### Calculated minimum direct gap and mean nearest-neighbour distance of crystals of space group Imm2

The table below contains 8 crystals of space group Imm2, together with their minimum direct gap and mean nearest-neighbour distance as calculated in VASP with PBE. Unlike the other columns, the mean atomic mass is not calculated but taken from the formula.

| crystal | mean atomic mass (u) | minimum direct gap (eV) | mean nearest-neighbour distance (Å) |
|---|---|---|---|
| CdSn4Se4S | 93.5 | 0.32 | 2.7663 |
| Al2In3Sb3P2 | 82.6 | 0.17 | 2.6326 |
| AlGa3InAs5 | 72.6 | 0.20 | 2.5104 |
| Zn5Te2SeS2 | 72.5 | 0.96 | 2.4920 |
| Sr6SiGeO2 | 65.8 | 0.21 | 2.6875 |
| Mg3TeSeS | 51.9 | 2.02 | 2.5836 |
| LuYAl2O6 | 41.4 | 4.51 | 1.9638 |
| Mg2BeO3 | 17.6 | 4.01 | 1.7821 |

Crystals with a larger mean nearest-neighbour distance tend to have a higher mean atomic mass as well. An exception is found in Sr6SiGeO2 and AlGa3InAs5: although the mean nearest-neighbour distance of Sr6SiGeO2 is larger (2.6875 Å against 2.5104 Å), its mean atomic mass is lower than that of AlGa3InAs5 (65.8 u against 72.6 u). The largest mean nearest-neighbour distance in the table belongs to CdSn4Se4S, at 2.7663 Å, and the smallest to Mg2BeO3, at 1.7821 Å.